This table collects calculated formation energy and density of states near the Fermi level for 11 crystals that contain barium, obtained with r2SCAN in GPAW 26.7.0. The mean atomic mass is not a result of the calculations but follows from the formula.

| crystal | structure | formation energy (eV/atom) | DOS within 0.2 eV of the Fermi level (states/eV per atom) | mean atomic mass (u) |
|---|---|---|---|---|
| BaPt2B2 | I4/mmm | -0.399 | 0.27 | 109.82 |
| BaPd5 | P6/mmm | -0.363 | 0.90 | 111.57 |
| BaInP | P6_3/mmc | -0.650 | 0.46 | 94.37 |
| BaSrNbPbO6 | Pmmm | -2.573 | 0.05 | 62.10 |
| BaGe2 | CdI2 type | -0.584 | 0.11 | 94.20 |
| BaPd2As2 | P4/mmm | -0.842 | 0.31 | 100.00 |
| Ba3Ca | Fm-3m | 0.025 | 1.60 | 113.02 |
| Ba3Zr3In2C2 | P-4m2 | 0.027 | 0.49 | 93.93 |
| Ba2IrO4 | I4/mmm | -2.092 | 0.51 | 75.84 |
| BaCaRu2O6 | I-42m | -1.974 | 0.27 | 47.55 |
| BaRh2Bi2 | I4/mmm | -0.482 | 0.96 | 152.22 |

The density of states near the Fermi level ranges from 0.05 states/eV per atom for BaSrNbPbO6 to 1.60 states/eV per atom for Ba3Ca. As a tendency, the mean atomic mass increases with the density of states near the Fermi level. Ba2IrO4 and BaPt2B2 are one exception to this tendency: Ba2IrO4 has the higher density of states near the Fermi level (0.51 states/eV per atom against 0.27 states/eV per atom), yet its mean atomic mass is lower (75.84 u against 109.82 u).